## Computed values of bulk modulus and Drude plasma energy for crystals of two elements

The following values of bulk modulus and Drude plasma energy were obtained from PBEsol calculations in the unnamed code for 14 crystals of two elements.

| crystal | structure | bulk modulus (GPa) | Drude plasma energy (eV) |
|---|---|---|---|
| ZrV2 | cubic Laves | 151.2 | 4.2 |
| ScS | rock salt | 110.8 | 6.8 |
| YS | rock salt | 103.9 | 7.0 |
| TiCu3 | Cu3Au type | 146.8 | 4.8 |
| AlCu | P4/mmm | 125.3 | 7.9 |
| NbMo | P4/mmm | 229.9 | 7.4 |
| NbN | WC type | 338.1 | 1.7 |
| RuO2 | rutile | 285.1 | 3.7 |
| NbC | NiAs type | 315.8 | 5.4 |
| Ti2Ta3 | I4/mmm | 161.2 | 6.4 |
| TaPt2 | I4/mmm | 276.6 | 4.6 |
| TaP | WC type | 215.9 | 2.1 |
| AlAg | NiAs type | 104.6 | 7.1 |
| AlAg | R-3m | 104.1 | 8.1 |

Of all crystals listed, AlAg (R-3m) has the highest Drude plasma energy (8.1 eV), while NbN has the lowest (1.7 eV). The bulk modulus broadly runs against the Drude plasma energy: where the Drude plasma energy is higher, the bulk modulus is mostly lower. One exception concerns NbMo and TiCu3. The Drude plasma energy is higher for NbMo (7.4 eV) than for TiCu3 (4.8 eV), while the bulk modulus of NbMo, at 229.9 GPa, is higher than that of TiCu3, at 146.8 GPa. The 3 crystals that contain aluminium have a mean Drude plasma energy of 7.7 eV, while the others have a mean of 4.9 eV.